Table of elastic constant C33, Debye temperature and formation energy for crystals that contain copper

This table gives elastic constant C33, Debye temperature and formation energy for 16 crystals that contain copper. They were computed in SevenNet at the SevenNet-0 level.

```
crystal            C33 (GPa)  elastic Debye temperature (K)  formation energy (eV/atom)
CuIr (P-3m1)          249.70                         273.84                      0.0751
CuRh (WC type)        297.46                         329.27                      0.0664
Fe2NiCu (R-3m)        424.58                         401.38                      0.0568
Co3NiCu (R3m)         296.13                         371.16                      0.0516
Fe8Ni3Cu (P-3m1)      153.57                         253.94                      0.0286
NiCu3PtIr (P3m1)      241.88                         280.10                      0.0170
Al2CuAg (R3m)         187.93                         302.07                     -0.0465
CuBiTe2 (R-3m)         94.70                         142.54                     -0.1093
NiCu2PbS4 (I-4)        63.22                         171.76                     -0.2473
AlCuTe2 (P3m1)         79.27                         192.62                     -0.3260
Zr3Ga2Cu4 (P-62m)     163.65                         283.91                     -0.3294
Al5CoNi3Cu (P4mm)     168.01                         357.91                     -0.5830
CaCu2Se2 (P-3m1)       98.23                         192.64                     -0.8412
MgCu3O4 (P3m1)        124.07                         283.85                     -0.9953
CaCuO2 (P4/mmm)       159.89                         509.88                     -1.8054
ScAlCu2O4 (P312)      432.38                         494.83                     -2.2265
```

Of all entries, CaCuO2 has the highest Debye temperature (509.88 K) and CuBiTe2 the lowest (142.54 K). Across the table, the elastic constant C33 tends to be higher in crystals whose Debye temperature is higher. Compare CaCuO2 and CuIr: the Debye temperature is 509.88 K for CaCuO2 and 273.84 K for CuIr, while the elastic constant C33 is 159.89 GPa and 249.70 GPa. So the crystal with the higher Debye temperature here has the lower elastic constant C33. The mean Debye temperature is 429.52 K for the 3 crystals that contain oxygen and 273.32 K for the others.